### Calculated values: volume per atom and density of crystals of space group P3m1

The table lists the calculated volume per atom and density of 10 crystals of space group P3m1, obtained with MACE-MPA-0 in MACE. Mean atomic masses are taken from the formulas, not from the calculations.

```
crystal     mean atomic mass (u)  volume per atom (Å³)  density (g/cm³)
Sc2AlGa3N6                 34.18                  10.1              5.6
Mg3Zn5O8                   32.99                  12.3              4.5
LaLu2ScO6                  62.98                  13.3              7.9
Y2AlInN4                   46.96                  16.0              4.9
GaSbN2                     54.87                  17.3              5.3
Zn8TeS7                    54.69                  21.2              4.3
In2AsN                     79.64                  21.9              6.0
MgCdS2                     50.21                  24.7              3.4
GeSn2Te2Se                107.37                  30.1              5.9
HgZnTe2                   130.29                  33.2              6.5
```

Of all entries, LaLu2ScO6 has the highest density and MgCdS2 the lowest density, with 7.9 g/cm³ and 3.4 g/cm³. Where the density is higher, the mean atomic mass is mostly higher as well. One exception is Sc2AlGa3N6, whose density (5.6 g/cm³) is higher than that of Zn8TeS7 (4.3 g/cm³) while its mean atomic mass (34.18 u) is lower than that of Zn8TeS7 (54.69 u). Zn8TeS7 is less dense than Sc2AlGa3N6 despite its heavier atoms because they take up more room, 21.2 Å³ per atom against 10.1 Å³. Calculations of this kind do not establish that each of these crystals can be prepared, and some are purely hypothetical.